The volume per atom, density and formation energy of crystals that contain carbon from calculation

Gathered in the table are 7 crystals that contain carbon, together with their volume per atom, density and formation energy as calculated with the unnamed plane-wave code using r2SCAN. The column of mean atomic masses derives from the formulas and not from the calculations.

| crystal | structure | volume per atom (Å³) | density (g/cm³) | formation energy (eV/atom) | mean atomic mass (u) |
|---|---|---|---|---|---|
| Ta5NbCN2 | P1 | 13.450 | 14.235 | -0.9384 | 115.30 |
| Gd4BiSbC4 | P4/mmm | 20.771 | 8.057 | 0.2141 | 100.78 |
| Si4Ge3Pb4C5 | Pm | 18.352 | 6.894 | 0.6813 | 76.19 |
| Ti4In2CO | P-3m1 | 14.652 | 6.362 | -1.1340 | 56.14 |
| TiAlMoC | P6_3mc | 13.380 | 5.672 | -0.5914 | 45.70 |
| Si4GeC3 | P-43m | 12.653 | 3.625 | 0.1612 | 27.63 |
| ScAl3C3 | P-6m2 | 13.439 | 2.858 | 0.1527 | 23.13 |

In most of these crystals a higher density is matched by a larger volume per atom, although this holds as a tendency rather than a rule. One departure from the trend concerns Ta5NbCN2 and Si4Ge3Pb4C5. Although the density of Ta5NbCN2 is higher, at 14.235 g/cm³ compared with 6.894 g/cm³, its volume per atom is smaller, 13.450 Å³ against 18.352 Å³. Throughout, density is obtained as the mean atomic mass over the volume per atom, where a mass in u divided by a volume in Å³ is converted to g/cm³ by the factor 1.6605. The largest volume per atom in the set belongs to Gd4BiSbC4 (20.771 Å³), and the smallest to Si4GeC3 (12.653 Å³).